Here we have 11 films that contain aluminium. Their work function, mean nearest-neighbour distance, surface energy and density of states near the Fermi level were computed with PBEsol, using VASP.

```
crystal	crystal structure	film	work function (eV)	mean nearest-neighbour distance (Å)	surface energy (J/m²)	DOS within 0.2 eV of the Fermi level (states/eV per atom)
Al4Ag(100)	C2/m	8.2 Å	4.2	2.73	1.014	0.329
Ti2AlMo(110)	Heusler	6.7 Å	4.5	2.66	2.276	1.115
TiAl5AgW2(010)	Fmm2	20.2 Å	4.5	2.62	1.834	0.712
Ti2AlCu(110)	Pmmm	9.2 Å	4.4	2.61	1.911	1.082
Ti2AlRu(110)	P4/mmm	6.6 Å	4.6	2.61	2.045	0.904
LuAlNiRe(110)	F-43m	8.9 Å	3.2	2.55	1.397	1.039
Al2CoIr(110)	Heusler	4.1 Å	4.9	2.52	2.427	1.181
Al4CuPt(110)	Cmme	6.6 Å	4.5	2.47	1.323	0.385
AlCo(110)	CsCl type	4.0 Å	4.8	2.45	2.539	1.480
Al4Co3(001)	C2/m	13.5 Å	4.3	2.36	1.865	0.983
TaAlSiC(11-20)	R3m	7.6 Å	4.1	2.13	2.102	0.228
```

- As a rule, crystals with a higher density of states near the Fermi level here also have a higher surface energy, though not every pair follows it.
- Look at LuAlNiRe(110) and TaAlSiC(11-20) to see that the rule is not strict: LuAlNiRe(110) has a higher density of states near the Fermi level (1.039 states/eV per atom against 0.228 states/eV per atom), but a lower surface energy (1.397 J/m² against 2.102 J/m²).
- Among the crystals that contain cobalt, 3 in number, the mean density of states near the Fermi level is 1.215 states/eV per atom. For the other crystals it is 0.724 states/eV per atom.